# Table of effective hole mass, formation energy and electronic permittivity for crystals that contain chlorine

Here you find 11 crystals that contain chlorine with their effective hole mass, formation energy and electronic permittivity, each calculated with PBE in the unnamed plane-wave code.

```
crystal               hole mass (mₑ)  formation energy (eV/atom)  electronic relative permittivity
Li3AgBrCl3 (I4mm)                1.4                     −1.4313                               3.4
Sr2SiN2Cl2 (C2/m)                2.1                     −1.3819                               3.5
GePbCl4 (Pmn2_1)                 2.3                     −0.9963                               3.7
CsKSn4Cl10 (I422)                2.0                     −1.3217                               3.7
GeSnPb2Cl8 (Pm)                  2.4                     −1.0541                               4.1
In2Ag2IBr2Cl (P4mm)              0.8                     −0.5233                               4.6
Na4MgTe2Cl2 (I4/mmm)             0.5                     −1.1890                               4.6
Cs2HgPdICl5 (I4mm)               0.6                     −1.1711                               4.6
InTlBrCl (P4mm)                  0.4                     −0.8531                               5.8
In2Tl2IBr2Cl (P4mm)              0.4                     −0.7772                               5.9
In4BrCl3 (Cm)                    0.5                     −0.8342                               5.9
```

- If you average the effective hole mass over the 4 crystals that contain indium, you get 0.5 mₑ. For the remaining crystals you get 1.6 mₑ.
- In general, a larger effective hole mass goes with a lower electronic permittivity in this table.
- GeSnPb2Cl8 does not fit this tendency: its effective hole mass is larger than that of Li3AgBrCl3 (2.4 mₑ against 1.4 mₑ), yet its electronic permittivity is higher, 4.1 against 3.4.